**Crystals that contain oxygen: formation energy and volume per atom**

Here are 13 crystals that contain oxygen. The columns show formation energy and volume per atom. These are calculated values. The method is MACE-MPA-0, and the program is MACE 0.3.16. The mean atomic mass comes straight from the chemical formula. It is not part of the calculations.

```json
[
  {"crystal": "La2YAl3O9 (P-3m1)", "formation energy (eV/atom)": -3.418, "volume per atom (Å³)": 10.834, "mean atomic mass (u)": 39.4},
  {"crystal": "Ca2RuSnO6 (I4/m)", "formation energy (eV/atom)": -2.092, "volume per atom (Å³)": 12.525, "mean atomic mass (u)": 39.6},
  {"crystal": "Sr2TiSnO6 (C2/m)", "formation energy (eV/atom)": -2.835, "volume per atom (Å³)": 12.920, "mean atomic mass (u)": 43.8},
  {"crystal": "LaInPdO4 (I4mm)", "formation energy (eV/atom)": -1.895, "volume per atom (Å³)": 13.739, "mean atomic mass (u)": 60.6},
  {"crystal": "HgIrO3 (Cmcm)", "formation energy (eV/atom)": -0.640, "volume per atom (Å³)": 13.929, "mean atomic mass (u)": 88.2},
  {"crystal": "BaCaZrHfO6 (I-4)", "formation energy (eV/atom)": -3.425, "volume per atom (Å³)": 14.230, "mean atomic mass (u)": 54.3},
  {"crystal": "NaScZr2O6 (Amm2)", "formation energy (eV/atom)": -3.112, "volume per atom (Å³)": 14.610, "mean atomic mass (u)": 34.6},
  {"crystal": "MgZrO3 (P4mm)", "formation energy (eV/atom)": -2.915, "volume per atom (Å³)": 14.938, "mean atomic mass (u)": 32.7},
  {"crystal": "InAs3Se2O4 (Amm2)", "formation energy (eV/atom)": -0.761, "volume per atom (Å³)": 15.416, "mean atomic mass (u)": 56.2},
  {"crystal": "La2YAlO6 (P-6m2)", "formation energy (eV/atom)": -3.438, "volume per atom (Å³)": 15.492, "mean atomic mass (u)": 49.0},
  {"crystal": "ZrSiO4 (P321)", "formation energy (eV/atom)": -3.052, "volume per atom (Å³)": 20.816, "mean atomic mass (u)": 30.6},
  {"crystal": "K4SnO4 (P-1)", "formation energy (eV/atom)": -1.652, "volume per atom (Å³)": 21.175, "mean atomic mass (u)": 37.7},
  {"crystal": "Ca4Bi2O (I4/mmm)", "formation energy (eV/atom)": -1.551, "volume per atom (Å³)": 27.402, "mean atomic mass (u)": 84.9}
]
```

Ca4Bi2O has the largest volume per atom in the table, at 27.402 Å³. La2YAl3O9 has the smallest, at 10.834 Å³. There is no clear trend between the volume per atom and the formation energy. High and low values are mixed. A similar volume per atom does not mean a similar formation energy. ZrSiO4 has 20.816 Å³ and K4SnO4 has 21.175 Å³. Yet their formation energy values are -3.052 eV/atom and -1.652 eV/atom.